Values of change in volume per atom, substitution energy and distance to the site's neighbours for a set of lead-doped crystals that contain nitrogen

All values in the table come from PET-OMat-S calculations in UPET 0.3.1, and they cover the change in volume per atom, substitution energy and distance to the site's neighbours of 7 lead-doped crystals that contain nitrogen.

```
crystal     crystal structure                                                             defect  change in volume (%)  substitution energy (eV)  mean distance to neighbours (Å)
ZrHfN2                    P-1                                         Pb-doped, cell of 32 atoms                   2.7                     6.458                             2.50
Zr2TiN3                  P2/m                                         Pb-doped, cell of 24 atoms                   3.2                     6.284                             2.52
GaAl3N4                 P-42m  Pb-doped, −3% biaxial strain in the (001) plane, cell of 32 atoms                   1.6                     4.534                             2.13
Zr3VN4                  Pm-3m                                         Pb-doped, cell of 32 atoms                   3.6                     3.990                             2.55
GaN                  wurtzite                                         Pb-doped, cell of 36 atoms                   2.7                     3.763                             2.18
Sc3InN4                I4/mmm                                         Pb-doped, cell of 32 atoms                   1.5                     2.152                             2.37
Al2In6AsN7                 Cm                                         Pb-doped, cell of 32 atoms                   1.6                     1.894                             2.33
```

On the whole, the distance to the site's neighbours rises with the change in volume per atom in this table. Pb-doped GaN doesn't follow this. Its change in volume per atom is larger than that of Pb-doped Sc3InN4 (2.7 % against 1.5 %), yet its distance to the site's neighbours, 2.18 Å, is smaller than the 2.37 Å of Pb-doped Sc3InN4. A mean distance to the site's neighbours of 2.52 Å holds for the 3 crystals that contain zirconium, compared with 2.25 Å for the others. Pb-doped Zr3VN4 has the largest distance to the site's neighbours in the table, at 2.55 Å, and Pb-doped GaAl3N4 the smallest, at 2.13 Å.